**Calculated band gap and effective electron mass of crystals that contain oxygen**

Listed here are 12 crystals that contain oxygen together with their band gap and effective electron mass. All values were obtained from AM05 calculations carried out in SIESTA. Before these calculations, all structures had been relaxed using PBE. Whether every one of these crystals can actually be made is not settled by such calculations. Some are known only on paper.

```
crystal    structure  band gap (eV)  electron mass (mₑ)
LiPb2IO6       Fm-3m            2.0                0.82
NbInSn2O6       Amm2            1.8                0.77
CaSnB2O6         R-3            3.6                0.75
SrHfAl2O6        R32            3.7                0.69
Si2SnO6         C222            3.2                0.63
HfSi2O6         C222            5.0                0.60
Sr3Ti2O7      I4/mmm            1.8                0.58
KYTi2O6       P4/mmm            1.5                0.56
LaAl2BiO6        R32            2.6                0.32
Mg5ZnO6         C2/m            3.4                0.31
Ba2TiSnO6     P4/mmm            1.5                0.28
AlInO3            R3            2.2                0.26
```

Taken as a group, the 3 crystals that contain titanium average 1.6 eV in band gap. The others average 3.1 eV. A trend linking the effective electron mass to the band gap cannot be discerned among these values.